## Crystals that contain lithium: band gaps

The table below lists the band gaps of 8 crystals that contain lithium, calculated with r2SCAN+D3(BJ) in GPAW 26.7.0. Geometries come from an earlier relaxation with PBEsol. The column of mean atomic mass derives from the chemical formula rather than from the calculations.

| crystal | structure | band gap (eV) | mean atomic mass (u) |
|---|---|---|---|
| Na2Li2SO | R-3m | 2.448 | 18.0 |
| CaLiF3 | cubic perovskite | 7.333 | 20.8 |
| SrLiAlF6 | P312 | 8.336 | 26.2 |
| K2Li2TeS | Imma | 3.292 | 42.0 |
| Li2CuBr3 | P-3m1 | 2.689 | 52.9 |
| LiAg | CsCl type | 0.000 | 57.4 |
| Li3Bi | Fm-3m | 0.781 | 57.4 |
| NaLiTe2 | P6_3/mmc | 0.244 | 71.3 |

Among these crystals, the largest band gap belongs to SrLiAlF6, at 8.336 eV, and the smallest to LiAg, at 0.000 eV. In general, a higher mean atomic mass goes with a smaller band gap in this table, though not in every case. This does not hold for SrLiAlF6 and Na2Li2SO. The mean atomic mass of SrLiAlF6 is higher (26.2 u against 18.0 u), while its band gap is larger (8.336 eV against 2.448 eV).